## Results for crystals of space group Cmcm: net spin moments per atom

Listed below are 6 crystals of space group Cmcm together with their net spin moments per atom, as obtained from calculations with LDA in Quantum ESPRESSO. The geometries were not optimized with the present method. They had been relaxed with PBEsol in advance. Unlike the other columns, the mean atomic mass is derived from the formula alone and not from the calculations.

```
crystal  net moment per atom (μB)  mean atomic mass (u)
FeB                          0.54                  33.3
VSe                          0.00                  65.0
BaCoSO                       0.69                  61.1
NiCN2                        0.00                  24.7
CrNiO4                       0.30                  29.1
VTe                          0.00                  89.3
```

No clear relation between mean atomic mass and net spin moment per atom can be seen in this table.